### Minimum direct gap, mean nearest-neighbour distance and surface energy for a set of films with (010) faces

The minimum direct gap, mean nearest-neighbour distance and surface energy of 7 films with (010) faces are collected here. Each value is the result of a calculation with r2SCAN in the unnamed plane-wave code.

| crystal | crystal structure | film | minimum direct gap (eV) | mean nearest-neighbour distance (Å) | surface energy (J/m²) |
|---|---|---|---|---|---|
| GaIn3P4(010) | Cm | 10.2 Å | 1.60 | 2.44 | 0.727 |
| Cd2HgSeS2(010) | Cm | 6.2 Å | 1.69 | 2.51 | 0.383 |
| Zn4CdTeSe4(010) | Imm2 | 4.1 Å | 1.94 | 2.42 | 0.310 |
| ZnGaAgSe3(010) | Cm | 4.0 Å | 2.29 | 2.38 | 0.284 |
| ThTi2O6(010) | C2/m | 3.8 Å | 3.81 | 1.86 | 0.878 |
| TaAlO4(010) | Pbcn | 11.3 Å | 3.93 | 1.83 | 1.399 |
| SiGeO4(010) | P2_1/c | 4.4 Å | 3.97 | 1.73 | 1.178 |

The minimum direct gap is largest for SiGeO4(010), at 3.97 eV, and smallest for GaIn3P4(010), at 1.60 eV. Where the mean nearest-neighbour distance is larger, the minimum direct gap is mostly smaller. Not every crystal fits. Cd2HgSeS2(010) has the larger mean nearest-neighbour distance (2.51 Å, against 2.44 Å for GaIn3P4(010)) but the larger minimum direct gap (1.69 eV, against 1.60 eV). The 3 crystals that contain oxygen have a mean minimum direct gap of 3.90 eV. For the others, the mean is 1.88 eV.